### Density of states near the Fermi level, distance to the site's neighbours and substitution energy of arsenic-doped crystals

The table lists the density of states near the Fermi level, distance to the site's neighbours and substitution energy of 15 arsenic-doped crystals, calculated with PBEsol in the unnamed plane-wave code.

\begin{tabular}{lrrrrr}
\hline
crystal & crystal structure & defect & DOS within 0.4 eV of the Fermi level (states/eV per atom) & mean distance to neighbours (Å) & substitution energy (eV) \\
\hline
Si3Ge2C & Cm & As-doped, cell of 36 atoms & 0.112 & 2.408 & -0.8 \\
La2Sb & I4/mmm & As-doped, cell of 30 atoms & 1.155 & 3.238 & -0.2 \\
Si5Ge3C2 & Cm & As-doped, cell of 30 atoms & 0.136 & 2.354 & -0.1 \\
Ti3Ta2Si3 & Ama2 & As-doped, cell of 32 atoms & 0.773 & 2.754 & 0.1 \\
Ni2Ge & P6\_3/mmc & As-doped, cell of 36 atoms & 0.582 & 2.509 & 0.4 \\
W5Si6Ge4 & Cm & As-doped, cell of 30 atoms & 0.203 & 2.668 & 0.4 \\
Pd3P & Pnma & As-doped, cell of 32 atoms & 0.380 & 2.477 & 0.8 \\
Al5Mo & R-3c & As-doped, cell of 48 atoms & 0.289 & 2.800 & 0.9 \\
Mo3Si5Ge & Fmm2 & As-doped, cell of 27 atoms & 0.181 & 2.654 & 1.0 \\
Ta2WMoP4 & Amm2 & As-doped, cell of 24 atoms & 0.337 & 2.537 & 1.0 \\
NbAl3 & I4/mmm & As-doped, cell of 36 atoms & 0.242 & 2.821 & 1.1 \\
PtIrSi2 & P2\_1/m & As-doped, cell of 32 atoms & 0.174 & 2.531 & 1.2 \\
MnCo2Si & Heusler & As-doped, cell of 32 atoms & 0.394 & 2.428 & 1.3 \\
Ni6Pt2Si3Ge & Pm & As-doped, cell of 24 atoms & 0.346 & 2.585 & 1.5 \\
CdSe & rock salt & As-doped, cell of 54 atoms & 0.260 & 2.784 & 1.6 \\
\hline
\end{tabular}

In this table the substitution energy and the distance to the site's neighbours show no clear relation. As-doped CdSe has the highest substitution energy (1.6 eV), while As-doped Si3Ge2C has the lowest substitution energy (−0.8 eV).